Longitudinal speed of sound and elastic constant C13 of crystals that contain magnesium

Listed below are 16 crystals that contain magnesium with their longitudinal speed of sound and elastic constant C13, each worked out in Quantum ESPRESSO with PBEsol.

| crystal | longitudinal speed of sound (km/s) | C13 (GPa) |
|---|---|---|
| MgBeO2 (P3m1) | 8.75 | 101.3 |
| MgZrB2O6 (R-3) | 7.92 | 84.0 |
| MgO (wurtzite) | 7.69 | 97.6 |
| LiMgAlF6 (P312) | 7.07 | 56.3 |
| MgZnO2 (P-6m2) | 6.86 | 101.0 |
| MgHfB2O6 (R-3) | 6.82 | 83.1 |
| MgCuO2 (P-4m2) | 6.20 | 92.3 |
| K2MgH4 (I4/mmm) | 5.49 | 11.8 |
| Mg3Se2S (I-4m2) | 4.96 | 45.1 |
| MgZnSe2 (R-3m) | 4.74 | 42.2 |
| MgZn2Se2S (I-4m2) | 4.67 | 52.6 |
| KMgAs (P4/nmm) | 4.33 | 16.5 |
| Rb2MgF4 (I4/mmm) | 4.32 | 24.3 |
| SrMgTe2 (R-3m) | 3.83 | 28.7 |
| MgCdTe2 (P-4m2) | 3.40 | 33.4 |
| MgHgTe2 (P6_3mc) | 3.06 | 26.5 |

A higher elastic constant C13 mostly goes with a higher longitudinal speed of sound here, although the trend is not strict. Not every crystal fits, though. MgCdTe2 has a higher elastic constant C13 than K2MgH4 (33.4 GPa against 11.8 GPa), yet a lower longitudinal speed of sound (3.40 km/s against 5.49 km/s).

Comparing MgZnO2 with MgZrB2O6 gives a further exception. Although MgZnO2 has the higher elastic constant C13 of the two (101.0 GPa versus 84.0 GPa), its longitudinal speed of sound is lower: 6.86 km/s for MgZnO2 and 7.92 km/s for MgZrB2O6. No crystal here goes above the longitudinal speed of sound of MgBeO2, which is 8.75 km/s, or below that of MgHgTe2, which is 3.06 km/s.